Calculations with PET-OMat-S in UPET 0.3.1 gave the density and lattice parameter a listed here. The table holds 8 crystals of space group P-62m that contain selenium.

```json
[
  {"crystal": "Rb5CuSe3", "density (g/cm³)": 3.27, "a (Å)": 9.0862},
  {"crystal": "K5NaSe3", "density (g/cm³)": 2.22, "a (Å)": 9.0024},
  {"crystal": "K5AgSe3", "density (g/cm³)": 2.64, "a (Å)": 8.9385},
  {"crystal": "K5LiSe3", "density (g/cm³)": 2.23, "a (Å)": 8.7915},
  {"crystal": "Lu3Sc5Se", "density (g/cm³)": 6.16, "a (Å)": 8.5001},
  {"crystal": "Hf3P2Se3", "density (g/cm³)": 8.26, "a (Å)": 7.3785},
  {"crystal": "V3Sb2Se3", "density (g/cm³)": 6.41, "a (Å)": 7.1518},
  {"crystal": "Zr6TeSe5", "density (g/cm³)": 7.16, "a (Å)": 6.1319}
]
```

As a rule, a larger lattice parameter a comes with a lower density. The rule is not strict. The tendency does not hold for Rb5CuSe3 and K5LiSe3. The lattice parameter a is 9.0862 Å for Rb5CuSe3 and 8.7915 Å for K5LiSe3. The density is 3.27 g/cm³ for Rb5CuSe3 and 2.23 g/cm³ for K5LiSe3, so higher for Rb5CuSe3. Group the crystals. 3 of them contain potassium, with a mean lattice parameter a of 8.9108 Å. The others give a mean of 7.6497 Å.